Crystals of two elements, calculated phonon-limited resistivity at 300 K and basal-plane product of resistivity and mean free path

The table below lists the phonon-limited resistivity at 300 K and basal-plane product of resistivity and mean free path of 11 crystals of two elements, calculated at the r2SCAN level with the unnamed plane-wave code.

```
crystal	structure	resistivity from phonons at 300 K (μΩ cm)	basal-plane product of resistivity and mean free path (×10⁻¹⁶ Ω m²)
Al5Mo	R32	19	20.7
NbAl	I4_1/amd	23	18.0
Ag3Pd	I4/mmm	2	10.8
InCu5	R32	4	9.3
NbW2	I4/mmm	4	9.1
Ta3Mo2	R-3m	13	8.9
Al2Cu	P-3m1	5	8.8
Nb2Ru	I4/mmm	30	8.6
CuAg	WC type	4	7.6
Al5Ag	P4/mmm	5	6.0
RhRu	P4/nmm	9	3.7
```

For this set of crystals, knowing the phonon-limited resistivity at 300 K gives little guide to the basal-plane product of resistivity and mean free path. The basal-plane product of resistivity and mean free path ranges from 3.7 ×10⁻¹⁶ Ω m² for RhRu to 20.7 ×10⁻¹⁶ Ω m² for Al5Mo.